The table below lists the degree of spin polarisation near the Fermi level and formation energy of 8 crystals with the rock-salt structure. All values were calculated with LDA in VASP.

```json
[
  {"crystal": "SmTe", "degree of spin polarisation (%)": 97, "formation energy (eV/atom)": -1.69},
  {"crystal": "TbAs", "degree of spin polarisation (%)": 97, "formation energy (eV/atom)": -1.50},
  {"crystal": "DyAs", "degree of spin polarisation (%)": 97, "formation energy (eV/atom)": -1.43},
  {"crystal": "ErAs", "degree of spin polarisation (%)": 93, "formation energy (eV/atom)": -1.35},
  {"crystal": "CeTe", "degree of spin polarisation (%)": 69, "formation energy (eV/atom)": -1.28},
  {"crystal": "FeO", "degree of spin polarisation (%)": 41, "formation energy (eV/atom)": -1.01},
  {"crystal": "SmBi", "degree of spin polarisation (%)": 90, "formation energy (eV/atom)": -0.83},
  {"crystal": "MnSe", "degree of spin polarisation (%)": 37, "formation energy (eV/atom)": -0.03}
]
```

Of the crystals in the table, MnSe has the highest formation energy, at −0.03 eV/atom, and SmTe has the lowest, at −1.69 eV/atom. In most cases, a higher formation energy goes together with a lower degree of spin polarisation near the Fermi level. Comparing SmBi with CeTe shows an exception. The formation energy of SmBi is higher (−0.83 eV/atom against −1.28 eV/atom), while its degree of spin polarisation near the Fermi level is higher (90 % against 69 %). Splitting the table by whether the crystals contain arsenic gives 3 crystals with a mean formation energy of −1.43 eV/atom, and a mean of −0.97 eV/atom for the rest.